### Worked example: mean nearest-neighbour distance and surface energy of films with (010) faces

Here 6 films with (010) faces are set out with their mean nearest-neighbour distance and surface energy. None of these figures is measured: each was computed with PET-OMat-S in UPET.

```
crystal	crystal structure	film	mean nearest-neighbour distance (Å)	surface energy (J/m²)
AlBN2(010)	Pmc2_1	5.0 Å	1.579	1.507
LiTaO3(010)	Cmcm	11.3 Å	1.898	2.696
Pt2SiGe(010)	Pmc2_1	6.0 Å	2.359	1.436
SiGe3SnPb2C(010)	Amm2	20.7 Å	2.380	0.627
Al5SbAs2P2(010)	Imm2	6.0 Å	2.437	0.729
GeSnSb2Te5(010)	Cm	6.2 Å	2.829	0.056
```

Crystals with a higher surface energy tend, on the whole, to have a smaller mean nearest-neighbour distance. Compare LiTaO3(010) with AlBN2(010): LiTaO3(010) has the higher surface energy, 2.696 J/m² as against 1.507 J/m², and yet its mean nearest-neighbour distance (1.898 Å) is larger than that of AlBN2(010) (1.579 Å). The highest surface energy in the table belongs to LiTaO3(010), at 2.696 J/m², and the lowest to GeSnSb2Te5(010), at 0.056 J/m².